Calculated density of states near the Fermi level and Fermi velocity of crystals of two elements

The table below lists the density of states near the Fermi level and Fermi velocity of 16 crystals of two elements, which I calculated with LDA in GPAW 26.7.0. Before these calculations, the structures had been relaxed with another method, namely PBEsol. The mean atomic mass is taken from the formula, so it is not a calculated result like the rest of the table.

```
crystal,structure,DOS within 0.2 eV of the Fermi level (states/eV per atom),mean atomic mass (u),mean Fermi velocity (×10⁵ m/s)
SnP,I4mm,0.3,75,13.5
AlCu,P4/mmm,0.3,45,9.7
AlCu,WC type,0.2,45,8.7
CdPt,WC type,0.5,154,6.8
Cu3Pt,C2/m,0.4,96,6.8
TiMo3,Cmmm,0.9,84,4.5
FePd,NiAs type,0.8,81,3.8
AgO,P4_2/mmc,0.4,62,3.6
FeCo,Cmmm,1.1,57,3.3
Co2Cu,CdI2 type,0.9,60,3.3
NiPt,R-3m,1.6,127,3.2
ZrHf,WC type,0.9,135,3.1
Co3Pd,P-6m2,1.0,71,3.0
CoAg,Cmmm,1.3,83,2.9
AlCo3,Fm-3m,1.3,51,1.9
CoO,rock salt,2.0,37,1.6
```

As a rough rule, the higher the density of states near the Fermi level, the lower the Fermi velocity, with some exceptions. I would point to FeCo and ZrHf as a case that goes against this. Although FeCo has the higher density of states near the Fermi level (1.1 states/eV per atom, compared with 0.9 states/eV per atom), its Fermi velocity (3.3 ×10⁵ m/s) is higher than that of ZrHf (3.1 ×10⁵ m/s).

Likewise, TiMo3 has a higher density of states near the Fermi level than AgO, at 0.9 states/eV per atom compared with 0.4 states/eV per atom, while its Fermi velocity, 4.5 ×10⁵ m/s, is higher than that of AgO, which is 3.6 ×10⁵ m/s. Of the crystals in the table, SnP has the highest Fermi velocity (13.5 ×10⁵ m/s) and CoO the lowest (1.6 ×10⁵ m/s). Of the crystals in the table, 6 contain cobalt. Their mean Fermi velocity is 2.7 ×10⁵ m/s, against 6.4 ×10⁵ m/s for the remaining ones.